### Maximum gap near the Fermi level and substitution energy computed for point defects in crystals that contain arsenic

The table listed the maximum gap near the Fermi level and substitution energy of 14 point defects in crystals that contain arsenic, calculated with r2SCAN in VASP.

```
crystal     crystal structure                      defect  max. gap near the Fermi level (eV)  substitution energy (eV)
Al6As5P                    Pm  Zn-doped, cell of 24 atoms                                1.61                      1.51
Al5As3P2                  R3m  Si-doped, cell of 30 atoms                                1.61                      2.17
Al6AsP5                    Cm  Si-doped, cell of 36 atoms                                1.51                      3.04
AlGa2AsP2                P3m1   C-doped, cell of 24 atoms                                1.47                      2.52
Mg2Si2AsP3                 C2  Bi-doped, cell of 64 atoms                                1.41                      1.54
BAs               zinc blende   P-doped, cell of 54 atoms                                1.37                     -0.67
In6AsP5                  C222  Zn-doped, cell of 24 atoms                                0.95                      0.83
MgGeAs2                 I-42d  Ag-doped, cell of 40 atoms                                0.92                      2.06
Si3As4                  P-43m   P-doped, cell of 28 atoms                                0.64                     -0.11
AlGa7As8                   Pm   N-doped, cell of 32 atoms                                0.52                      1.06
In7As6P                    R3  Zn-doped, cell of 28 atoms                                0.30                      0.80
Ga4Sb2AsP                  Pm  Se-doped, cell of 32 atoms                                0.29                      0.40
Al3BiSbAs                P3m1  Zn-doped, cell of 24 atoms                                0.24                      0.58
CdGeAs2                 I-42d  Al-doped, cell of 40 atoms                                0.20                     -0.51
```

Crystals with a higher substitution energy tended to have a larger maximum gap near the Fermi level as well. The tendency did not hold for Zn-doped In7As6P and P-doped BAs. With a higher substitution energy (0.80 eV against -0.67 eV), Zn-doped In7As6P nevertheless had the smaller maximum gap near the Fermi level of the two (0.30 eV against 1.37 eV). Averaged over the 6 crystals that contain aluminium, the substitution energy was 1.81 eV, and over the rest 0.54 eV. No crystal in the table exceeded Si-doped Al6AsP5 in substitution energy, which came to 3.04 eV, and none fell below P-doped BAs, at -0.67 eV. The defects were taken as neutral, and their energies were given for atoms exchanged with the pure elements.